Calculated bulk modulus, density of states near the Fermi level, minimum optical phonon frequency and volume per atom for crystals that contain carbon

Below are the bulk modulus, density of states near the Fermi level, minimum optical phonon frequency and volume per atom of 18 crystals that contain carbon. They were calculated with the unnamed plane-wave code, using PBE.

```
crystal	structure	bulk modulus (GPa)	DOS within 0.2 eV of the Fermi level (states/eV per atom)	min. optical phonon at Γ (cm⁻¹)	volume per atom (Å³)
Sc2CN	R-3m	173.3	0.506	211	12.16
GaFe3C	Pm-3m	219.6	0.826	152	10.63
TaMoC2	P4/mmm	327.5	0.472	138	10.82
LiNi3C	Pm-3m	164.0	0.851	137	10.59
HfTa2C3	Immm	295.0	0.281	123	11.60
HfTiMo2C4	C2/m	281.7	0.338	116	10.83
Hf3TiC2N2	P4mm	245.3	0.248	107	11.72
TiNb3C2N2	P-6m2	290.4	0.434	107	10.73
Sc6Al2CN	Fm-3m	105.1	0.332	104	17.75
Ta2NbC3	P-3m1	316.0	0.312	103	11.23
Nb4PC2S	P-6m2	207.2	0.426	101	13.74
Mg6Zn2CN	P4/mmm	64.8	0.331	93	16.49
HgPd3C	Pm-3m	164.8	0.711	89	14.78
HfTa2Mo2C5	C2/m	297.2	0.301	84	11.15
Sc2Ni3Ru3C2	P-4m2	209.5	0.644	64	12.60
GePb2C	P-4m2	48.6	0.336	41	26.08
Ge2Pb3C	P3m1	41.6	0.278	27	28.67
V2SiC	P4/mmm	188.0	0.760	-110	11.79
```

Bulk modulus and volume per atom tended to move in opposite directions: where the bulk modulus was higher, the volume per atom was mostly smaller. HfTa2C3 and LiNi3C did not follow this tendency. HfTa2C3 had the higher bulk modulus of the two (295.0 GPa against 164.0 GPa), but its volume per atom of 11.60 Å³ was larger than the 10.59 Å³ of LiNi3C. Ta2NbC3 and GaFe3C formed a further exception: Ta2NbC3 had the higher bulk modulus of the two (316.0 GPa against 219.6 GPa), yet its volume per atom of 11.23 Å³ was larger than the 10.63 Å³ of GaFe3C. Averaged over the 4 crystals that contain tantalum, the bulk modulus was 308.9 GPa. For the remaining crystals the mean was 171.7 GPa. In the phonon table, negative frequencies were used to denote imaginary frequencies. An imaginary frequency indicated that the structure was not stable in the form that was calculated.